Ionisation energy, electron affinity and minimum direct gap of films with (11-20) faces

The table below lists the ionisation energy, electron affinity and minimum direct gap of 11 films with (11-20) faces. I calculated all values with PBEsol+D3(BJ) in VASP 6.6.1. All calculations start from structures relaxed with another method, PBE.

| crystal | crystal structure | film | ionisation energy (eV) | electron affinity (eV) | minimum direct gap (eV) |
|---|---|---|---|---|---|
| K2Ge2CS(11-20) | P3m1 | 7.0 Å | 1.6 | 1.3 | 0.3 |
| Al2CS(11-20) | R3m | 6.9 Å | 4.9 | 3.8 | 1.1 |
| ZnCdTe2(11-20) | R3m | 9.0 Å | 5.3 | 3.9 | 1.5 |
| AlInAs2(11-20) | R3m | 8.4 Å | 5.2 | 4.0 | 1.2 |
| Cd2SeS(11-20) | P3m1 | 6.4 Å | 6.0 | 4.2 | 1.8 |
| CdSnP2(11-20) | R3m | 4.2 Å | 5.6 | 4.2 | 1.4 |
| Bi(11-20) | R-3m | 6.9 Å | 4.5 | 4.3 | 0.4 |
| Ga2BiAs(11-20) | P3m1 | 6.5 Å | 4.7 | 4.4 | 0.7 |
| Al2InP2N(11-20) | P3m1 | 5.6 Å | 5.2 | 4.5 | 0.7 |
| Hg5Te3Se2(11-20) | R3m | 9.2 Å | 5.2 | 4.5 | 0.6 |
| ZnCdO2(11-20) | P3m1 | 6.9 Å | 5.9 | 5.0 | 0.9 |

Of all entries, Cd2SeS(11-20) has the largest minimum direct gap, at 1.8 eV, and K2Ge2CS(11-20) the smallest, at 0.3 eV. Crystals with a larger minimum direct gap mostly have a higher ionisation energy as well. There are exceptions, such as Al2CS(11-20) and Al2InP2N(11-20): Al2CS(11-20) has the larger minimum direct gap (1.1 eV against 0.7 eV), yet its ionisation energy is lower (4.9 eV against 5.2 eV). I split the table into the 4 crystals that contain cadmium and the remaining ones. Their mean minimum direct gaps are 1.4 eV and 0.7 eV.